# Calculated effective electron mass, band gap and effective hole mass for crystals of three elements

Below are 9 crystals of three elements with their effective electron mass, band gap and effective hole mass, each calculated with LDA using Elk 10.4.9. Structure relaxation was done separately, with PBEsol.

| crystal | structure | electron mass (mₑ) | band gap (eV) | hole mass (mₑ) |
|---|---|---|---|---|
| SiSnC2 | R3m | 0.32 | 0.9 | 0.410 |
| AlBN2 | P3m1 | 0.49 | 4.1 | 0.849 |
| ZnBeS2 | P-4m2 | 0.41 | 2.9 | 0.428 |
| Al3Sb2As | I-4m2 | 0.11 | 0.8 | 0.170 |
| TiSiC2 | P-4m2 | 0.50 | 0.3 | 1.169 |
| Ca3SbN | Pm-3m | 0.13 | 0.3 | 0.136 |
| Ba4As2O | I4/mmm | 0.21 | 0.6 | 0.266 |
| Na3ClO | Pm-3m | 0.34 | 2.0 | 1.534 |
| TiPtGe | half-Heusler | 0.53 | 0.9 | 0.642 |

The largest effective electron mass belongs to TiPtGe, the smallest to Al3Sb2As. Where the effective electron mass is larger, the effective hole mass is mostly larger as well. One exception: TiPtGe has a larger effective electron mass than Na3ClO (0.53 mₑ against 0.34 mₑ), while its effective hole mass is smaller (0.642 mₑ against 1.534 mₑ). LDA usually gives band gaps below the measured values.